For 7 crystals of space group Cmc2_1, the band gaps given below were obtained from HSE06 calculations performed in VASP 6.6.1. Geometries were taken from a prior relaxation with PBEsol. Unlike the other quantities, the mean atomic mass is obtained from the formula rather than from the calculations.

```
crystal   mean atomic mass (u)  band gap (eV)
BaCa2As2                    73            1.3
Si2Ge3Sn                    65            0.8
Si2N2O                      20            6.6
YGa2N3                      45            3.7
Al2InAs3                    66            2.1
Ti2SN2                      31            2.2
Ge2N2O                      38            4.4
```

In most cases, the band gap is smaller where the mean atomic mass is higher. The tendency does not hold for BaCa2As2 relative to Si2Ge3Sn: with 73 u against 65 u, BaCa2As2 has the higher mean atomic mass, but its band gap of 1.3 eV is larger than that of Si2Ge3Sn, 0.8 eV.